## Crystals that contain sodium: calculated maximum atomic spin moments

Below we give the maximum atomic spin moments for 8 crystals that contain sodium, as calculated with r2SCAN in VASP. All calculations use structures that we first relax with PBE+U. Unlike the other columns, the mean atomic mass is not a calculated result. It follows from the formula alone.

```
crystal     structure  max. spin moment of an atom (μB)  mean atomic mass (u)
Na2SrV2O7      I4/mmm                              0.00                 28.96
Na2Mn3SnO8     Cmc2_1                              3.76                 32.68
Na3Co3TeO8       C2/m                              2.95                 33.42
Na3FeAgO3          Cc                              3.55                 35.09
Na2TaMn3O8     P6_3mc                              3.81                 37.12
Na3Ni2IrO6       C2/m                              1.56                 39.55
Na3CoAg2O4     Pmn2_1                              2.90                 40.76
NaCoW2O8         P2/c                              3.04                 48.13
```

The largest maximum atomic spin moment belongs to Na2TaMn3O8 (3.81 μB) and the smallest maximum atomic spin moment to Na2SrV2O7 (0.00 μB). The maximum atomic spin moment and the mean atomic mass show no clear relation in this table.